We calculate density, band gap and mean nearest-neighbour distance for 8 crystals of space group R-3c that contain fluorine with PBEsol, using Quantum ESPRESSO 7.5, and list them below. The calculations do not produce the mean atomic mass. The formula determines it.

```
crystal    density (g/cm³)  band gap (eV)  mean nearest-neighbour distance (Å)  mean atomic mass (u)
KBe2BO3F2            2.417            6.2                                 1.59                    17
AlF3                 3.116            7.7                                 1.81                    21
FeF3                 3.647            0.2                                 1.94                    28
RhF3                 5.680            0.8                                 1.98                    40
IrF3                 8.556            1.1                                 2.01                    62
PdF3                 5.086            0.0                                 2.01                    41
InF3                 4.685            4.2                                 2.07                    43
CsSrF3               4.394            6.4                                 2.51                    56
```

The mean nearest-neighbour distance is largest for CsSrF3, at 2.51 Å, and smallest for KBe2BO3F2, at 1.59 Å. As a rule, where the mean nearest-neighbour distance is larger, the mean atomic mass is higher too. Compare InF3 with IrF3: the mean nearest-neighbour distance of InF3 is larger at 2.07 Å (against 2.01 Å), but its mean atomic mass of 43 u is lower than the 62 u of IrF3. The mean nearest-neighbour distance hardly separates RhF3 (1.98 Å) from IrF3 (2.01 Å), yet the mean atomic mass does: 40 u for the first, 62 u for the second.